**Table of density of states near the Fermi level, outward shift of the neighbours and maximum shift of a host atom for point defects in crystals that contain carbon**

For 9 point defects in crystals that contain carbon, the density of states near the Fermi level, outward shift of the neighbours and maximum shift of a host atom given below were calculated with PBEsol using GPAW 26.7.0.

```
crystal    crystal structure                                                defect  DOS within 0.4 eV of the Fermi level (states/eV per atom)  mean outward shift of neighbours (Å)  max. shift of a host atom (Å)
Ge3C                     R3m      C-on-Ge antisite (next to 3 C), cell of 28 atoms                                                      0.266                                 −0.50                            0.5
SiGeC                   Imm2  Si vacancy (next to 2 Ge and 2 Si), cell of 29 atoms                                                      0.008                                 −0.28                            0.4
Si4GeSnC4               P3m1             C vacancy (site 1 of 4), cell of 29 atoms                                                      0.125                                 −0.25                            1.3
Si2GeC                  Pmm2             C vacancy (site 3 of 3), cell of 31 atoms                                                      0.189                                 −0.22                            0.3
MoSiC2                P6_3mc   C vacancy (next to 3 Mo and 1 Si), cell of 31 atoms                                                      0.478                                 −0.01                            0.4
HfNbC2                P4/mmm                   Hf-on-Nb antisite, cell of 32 atoms                                                      0.266                                  0.03                            0.0
ZrTa2C3                P-3m1                          Zr vacancy, cell of 23 atoms                                                      0.262                                  0.05                            0.1
Ge2PbC3                 P3m1     Pb-on-Ge antisite (site 2 of 2), cell of 24 atoms                                                      0.155                                  0.15                            0.2
Si2Ge3C                 P3m1                    Si-on-C antisite, cell of 24 atoms                                                      0.130                                  0.27                            0.3
```

Across the table, density of states near the Fermi level does not follow maximum shift of a host atom in any evident way. Averaged over the 6 crystals that contain germanium, the density of states near the Fermi level is 0.145 states/eV per atom, compared with 0.335 states/eV per atom for the rest.